This table holds calculated values of the mean nearest-neighbour distance, band gap and surface energy for 12 films with (110) faces, obtained with r2SCAN in VASP 6.6.1.

```
crystal        crystal structure    film  mean nearest-neighbour distance (Å)  band gap (eV)  surface energy (J/m²)
BaO2(110)                 I4/mmm  16.0 Å                               1.8892            2.7                  0.488
BSi2As(110)                I-42d   3.6 Å                               1.9909            0.4                  1.261
ZnO(110)               rock salt   9.0 Å                               2.0459            0.5                  1.747
Zr2AsN(110)               P4/mmm   7.6 Å                               2.3521            0.0                  0.026
YN(110)                rock salt   5.1 Å                               2.3688            0.0                  2.781
Li2S(110)           antifluorite   6.0 Å                               2.3972            3.7                  0.612
Al3Cu2Ag(110)               P2/m   4.8 Å                               2.4051            0.0                  0.812
NbRh(110)                 P4/mmm   4.0 Å                               2.6564            0.0                  2.533
CuPt2W(110)               P4/mmm   5.9 Å                               2.6589            0.0                  2.522
TiAu4(110)                  I4/m  13.7 Å                               2.7859            0.0                  1.267
In2Ge(110)          antifluorite   7.2 Å                               2.9138            0.0                  0.410
Ra(110)                      bcc   7.2 Å                               4.4399            0.0                  0.274
```

The band gap and the mean nearest-neighbour distance largely run against each other: a larger band gap usually comes with a smaller mean nearest-neighbour distance. The tendency does not hold for Li2S(110) and BSi2As(110). With 3.7 eV against 0.4 eV, Li2S(110) has the larger band gap, yet its mean nearest-neighbour distance is larger: 2.3972 Å against 1.9909 Å. The mean nearest-neighbour distance is largest for Ra(110), at 4.4399 Å, and smallest for BaO2(110), at 1.8892 Å.